Take 12 crystals that contain copper. Their maximum zone-centre phonon frequency without LO shift, formation energy and mean nearest-neighbour distance were worked out with PET-MAD-S 1.6 in UPET, and that is what the table shows. Unlike the other columns, the mean atomic mass follows from the formula alone.

```
crystal      structure  mean atomic mass (u)  max. phonon at Γ, no LO shift (cm⁻¹)  formation energy (eV/atom)  mean nearest-neighbour distance (Å)
Al2CuSn           P4mm                    59                                288.00                      0.1223                                2.720
ZnCu2SnSe3S         Cm                    73                                293.74                     -0.5072                                2.364
CuAu2Bi        Heusler                   167                                 74.45                      0.2351                                2.944
ZnCu2GeSe4       I-42m                    73                                248.21                     -0.4385                                2.409
CsCuCl2           Cmcm                    67                                262.48                     -1.4277                                2.567
Cu3SbS4          I-42m                    55                                316.69                     -0.3344                                2.307
Al4CuRh           I422                    46                                355.41                     -0.4348                                2.546
InCuAu2           P3m1                   143                                209.20                      0.0633                                2.784
Al5Cu             P2/m                    33                                377.35                     -0.0369                                2.688
Cs2GaCuI6        Fm-3m                   116                                128.26                     -1.0692                                3.081
CuAgIrRu          P3m1                   116                                254.90                      0.1669                                2.644
ZnCu         CsCl type                    64                                209.19                     -0.1240                                2.527
```

Looking across the table, a higher maximum zone-centre phonon frequency without LO shift tends to come with a lower mean atomic mass. The tendency does not hold for every pair. CuAgIrRu has the higher maximum zone-centre phonon frequency without LO shift (254.90 cm⁻¹ against 209.19 cm⁻¹ for ZnCu), yet its mean atomic mass of 116 u is higher than that of ZnCu, at 64 u.

If you run down the column, Al5Cu has the highest maximum zone-centre phonon frequency without LO shift at 377.35 cm⁻¹, and CuAu2Bi has the lowest at 74.45 cm⁻¹. If you split the table, the 3 crystals that contain aluminium come to a mean maximum zone-centre phonon frequency without LO shift of 340.25 cm⁻¹, and the rest to 221.90 cm⁻¹.